For 13 crystals of four elements, the mean nearest-neighbour distance and minimum direct gap were calculated at the PBE level using SIESTA. The results are collected in the following table.

```
crystal,structure,mean nearest-neighbour distance (Å),minimum direct gap (eV)
HfSi2SnO8,Cmmm,1.8660,2.2
K3LiCr2O8,P-3m1,1.9293,2.9
CsLiMoO4,Cm,1.9626,3.7
ScAl2BiO6,R3,1.9794,3.0
Mg2TiSnO6,R3,2.0004,2.9
MgCd2MoO6,I4/m,2.0245,1.8
KScTi2O6,P4/mmm,2.0754,1.9
CsScSO,Pmm2,2.3771,1.3
Cs2PdI2F4,C2/m,2.4165,0.5
Na3VP2Cl2,Fmm2,2.4427,0.6
Mg3CdSe2S2,Cmm2,2.5341,2.2
Mg4Te2SeS,R3m,2.6302,1.7
Ca2Li2SbAs,P4mm,2.7539,1.1
```

- The mean nearest-neighbour distance is largest for Ca2Li2SbAs and smallest for HfSi2SnO8, at 2.7539 Å and 1.8660 Å respectively.
- As a rule, though not without exception, a crystal with a larger mean nearest-neighbour distance has a smaller minimum direct gap.
- An exception: ScAl2BiO6 has a larger mean nearest-neighbour distance than HfSi2SnO8 (1.9794 Å and 1.8660 Å), but the minimum direct gap of ScAl2BiO6, 3.0 eV, is larger than that of HfSi2SnO8, 2.2 eV.
- Another counterexample follows from the values for Mg3CdSe2S2 and CsScSO. The mean nearest-neighbour distance is 2.5341 Å for Mg3CdSe2S2 and 2.3771 Å for CsScSO, and the minimum direct gap is 2.2 eV for Mg3CdSe2S2 and 1.3 eV for CsScSO, so Mg3CdSe2S2 has the larger mean nearest-neighbour distance but its minimum direct gap is larger.

These results say nothing about whether each crystal can be made, and some of the crystals are known only from calculations.